## Crystals of space group P31m that contain nitrogen: transverse speed of sound, Poisson's ratio, density and lattice parameter a

Listed below are 16 crystals of space group P31m that contain nitrogen with their transverse speed of sound, Poisson's ratio, density and lattice parameter a, as calculated with PET-MAD-S 1.6 in UPET 0.3.1. These calculations gave no evidence on whether all the crystals can be made, and some are known only on paper.

| crystal | transverse speed of sound (km/s) | Poisson's ratio | density (g/cm³) | a (Å) |
|---|---|---|---|---|
| AlB5P5N | 6.74 | 0.18 | 2.9 | 5.521 |
| InB5N6 | 6.92 | 0.21 | 4.9 | 4.729 |
| Zr3Hf3CN5 | 3.98 | 0.22 | 10.3 | 5.459 |
| Al3Ga2BN6 | 5.58 | 0.23 | 4.4 | 5.275 |
| Zr3Hf3C5N | 3.70 | 0.24 | 9.7 | 5.677 |
| Al2Ga3InN6 | 4.40 | 0.26 | 5.5 | 5.572 |
| Ga6AsN5 | 3.83 | 0.26 | 6.1 | 5.748 |
| Al2Ga3InP3N3 | 3.75 | 0.27 | 4.5 | 6.111 |
| Al2GaB3N6 | 5.95 | 0.27 | 4.0 | 4.953 |
| Ta4CN | 2.89 | 0.28 | 15.3 | 5.357 |
| ScAl2In3N6 | 3.64 | 0.31 | 5.4 | 5.862 |
| In5BN6 | 3.21 | 0.31 | 6.9 | 5.858 |
| TaNbN | 2.87 | 0.31 | 11.9 | 5.317 |
| ScIn5N6 | 2.89 | 0.33 | 6.3 | 6.140 |
| YIn5N6 | 2.72 | 0.34 | 6.5 | 6.237 |
| Al2InB3N6 | 4.24 | 0.35 | 4.4 | 5.071 |

The Poisson's ratio ranged from 0.18 for AlB5P5N to 0.35 for Al2InB3N6. The crystals with the higher transverse speed of sound generally had the lower Poisson's ratio.

The tendency did not hold for Al2InB3N6 and Ta4CN. With a higher transverse speed of sound (4.24 km/s against 2.89 km/s), Al2InB3N6 nevertheless had the higher Poisson's ratio of the two (0.35 against 0.28). Divided into the 8 crystals that contain indium and the remaining ones, the table gave mean values of Poisson's ratio of 0.30 and 0.25.